Exercise: shear modulus, density, lattice parameter a and bulk modulus of crystals of space group Immm that contain boron

The shear modulus, density, lattice parameter a and bulk modulus of 7 crystals of space group Immm that contain boron are given below. These values come from calculations with MACE-MPA-0 in MACE.

```
crystal,shear modulus (GPa),density (g/cm³),a (Å),bulk modulus (GPa)
ReB4,189,9.03,2.9625,295.17
MoB4,211,5.35,2.9756,272.90
VCrB4,219,5.31,2.9834,269.29
WB4,193,8.73,2.9993,262.72
ZrVB4,207,5.60,3.0897,235.43
LuTiB4,229,7.45,3.1099,242.49
YScB4,150,4.49,3.1869,183.07
```

For YScB4 the lattice parameter a is 3.1869 Å, the largest value in the table. For ReB4 it is 2.9625 Å, the smallest value. A tendency appears when we sort by the bulk modulus. As the bulk modulus becomes higher, the lattice parameter a mostly becomes smaller. An exception to the trend: LuTiB4 has a higher bulk modulus than ZrVB4 (242.49 GPa against 235.43 GPa), but a larger lattice parameter a (3.1099 Å against 3.0897 Å).